# Maximum atomic spin moment and gap between filled and empty levels for a set of point defects in crystals that contain caesium

Table entries give the maximum atomic spin moment and gap between filled and empty levels for 18 point defects in crystals that contain caesium. These values come from HSE06 calculations carried out in VASP. The geometries used here come from an earlier relaxation with PBEsol.

| crystal | crystal structure | defect | max. spin moment of an atom (μB) | gap between filled and empty levels (eV) |
|---|---|---|---|---|
| Cs3CuO | P6_3/mmc | Cl-doped, cell of 30 atoms | 0.01 | 0.000 |
| CsLaS2 | R-3m | Cd-doped, cell of 28 atoms | 0.10 | 0.192 |
| Cs2AlAgCl6 | Fm-3m | Ag vacancy, cell of 39 atoms | 0.14 | 0.283 |
| CsAlO2 | Fd-3m | Sn-doped, cell of 32 atoms | 0.24 | 0.967 |
| CsLi2Cl3 | Cmcm | Cd-doped, cell of 24 atoms | 0.30 | 1.259 |
| CsInO2 | P6_3/mmc | In vacancy, cell of 31 atoms | 0.45 | 0.175 |
| CsCSN | Pnma | B-doped, cell of 32 atoms | 0.45 | 1.681 |
| Cs2IBr | P4/mmm | Te-doped, cell of 32 atoms | 0.46 | 1.252 |
| Cs6BrCl5 | Cmmm | 10% Se | 0.52 | 1.525 |
| Cs4ZnCl6 | Im-3m | S-doped, cell of 33 atoms | 0.52 | 1.846 |
| Cs2SnBr6 | Fm-3m | 4.17% Se | 0.53 | 1.325 |
| Cs2ZrI6 | Fm-3m | 25% Ba | 0.59 | 0.204 |
| Cs2PbO3 | Cmcm | 16.7% N | 0.62 | 1.993 |
| Cs2PtCl6 | Fm-3m | Pt vacancy, cell of 35 atoms | 0.64 | 2.367 |
| Cs2LiGaH4F2 | C2/m | Ti-doped, cell of 40 atoms | 0.83 | 3.627 |
| Cs2YAgCl6 | Fm-3m | Ce-doped, cell of 40 atoms | 0.98 | 4.691 |
| Cs2ReCl6 | Fm-3m | S-doped, cell of 36 atoms | 2.60 | 1.210 |
| Cs2MnCl4 | I4/mmm | Fe-doped, cell of 28 atoms | 4.51 | 3.759 |

In general, the gap between filled and empty levels rises with the maximum atomic spin moment, though not in every case. The tendency does not hold for S-doped Cs2ReCl6 and S-doped Cs4ZnCl6: S-doped Cs2ReCl6 has the larger maximum atomic spin moment, 2.60 μB against 0.52 μB, but a smaller gap between filled and empty levels, 1.210 eV against 1.846 eV.